We calculated the density, band gap and lattice parameter a of 6 crystals of the CsCl type that contain selenium with WC, using GPAW 26.7.0, and the results are given below. Unlike the other columns, the mean atomic mass was fixed by the formula alone. Measured band gaps are usually larger than those obtained with WC.

| crystal | density (g/cm³) | band gap (eV) | mean atomic mass (u) | a (Å) |
|---|---|---|---|---|
| CaSe | 4.24 | 0.65 | 60 | 3.600 |
| GeSe | 6.38 | 0.00 | 76 | 3.404 |
| SrSe | 5.21 | 1.25 | 83 | 3.760 |
| SnSe | 7.01 | 0.00 | 99 | 3.605 |
| BaSe | 5.92 | 1.04 | 108 | 3.930 |
| PbSe | 9.36 | 0.00 | 143 | 3.702 |

Of all entries, the lattice parameter a was largest for BaSe (3.930 Å) and smallest for GeSe (3.404 Å). A higher mean atomic mass tended to go with a larger lattice parameter a. GeSe and CaSe went against this. GeSe had the higher mean atomic mass, 76 u against 60 u, but its lattice parameter a, 3.404 Å, was smaller than the 3.600 Å of CaSe. For GeSe 3.404 Å, SnSe 3.605 Å, PbSe 3.702 Å, the lattice parameter a went up with each step down the group.